**Table of minimum direct gap and refractive index for crystals of three elements**

The minimum direct gap and refractive index of 15 crystals of three elements are collected here. Each value is the result of a calculation with PBE+D3(BJ) in VASP.

```json
[
  {"crystal": "ScGaS3", "structure": "P3m1", "minimum direct gap (eV)": 1.3, "long-wavelength refractive index": 2.64},
  {"crystal": "Ag2SO4", "structure": "Fddd", "minimum direct gap (eV)": 1.4, "long-wavelength refractive index": 1.90},
  {"crystal": "WMoS4", "structure": "Pm", "minimum direct gap (eV)": 1.6, "long-wavelength refractive index": 3.52},
  {"crystal": "LiIO4", "structure": "I4_1/a", "minimum direct gap (eV)": 1.7, "long-wavelength refractive index": 1.99},
  {"crystal": "SnPbI4", "structure": "P2/m", "minimum direct gap (eV)": 1.9, "long-wavelength refractive index": 2.58},
  {"crystal": "ZrSnCl8", "structure": "P2", "minimum direct gap (eV)": 2.4, "long-wavelength refractive index": 1.85},
  {"crystal": "AlPS4", "structure": "I222", "minimum direct gap (eV)": 2.6, "long-wavelength refractive index": 2.11},
  {"crystal": "Be2PI", "structure": "P3m1", "minimum direct gap (eV)": 2.8, "long-wavelength refractive index": 2.55},
  {"crystal": "SbOF", "structure": "Pnma", "minimum direct gap (eV)": 3.5, "long-wavelength refractive index": 2.04},
  {"crystal": "LuIO", "structure": "P4/nmm", "minimum direct gap (eV)": 3.5, "long-wavelength refractive index": 2.23},
  {"crystal": "SrHCl", "structure": "P4/nmm", "minimum direct gap (eV)": 4.0, "long-wavelength refractive index": 1.89},
  {"crystal": "SbPO4", "structure": "P2_1/m", "minimum direct gap (eV)": 4.3, "long-wavelength refractive index": 1.96},
  {"crystal": "LiHO", "structure": "P2_1/m", "minimum direct gap (eV)": 4.7, "long-wavelength refractive index": 1.63},
  {"crystal": "AlHO2", "structure": "Pmn2_1", "minimum direct gap (eV)": 6.0, "long-wavelength refractive index": 1.79},
  {"crystal": "AlHO2", "structure": "Pnnm", "minimum direct gap (eV)": 6.1, "long-wavelength refractive index": 1.80}
]
```

- Crystals with a higher refractive index tend to have a smaller minimum direct gap.
- Be2PI and Ag2SO4 go against this. Although Be2PI has the higher refractive index of the two (2.55 and 1.90), its minimum direct gap of 2.8 eV is larger than the 1.4 eV of Ag2SO4.
- The refractive index alone does not settle the minimum direct gap. Ag2SO4 and SrHCl are close in refractive index (1.90, 1.89) yet differ clearly in minimum direct gap (1.4 eV, 4.0 eV).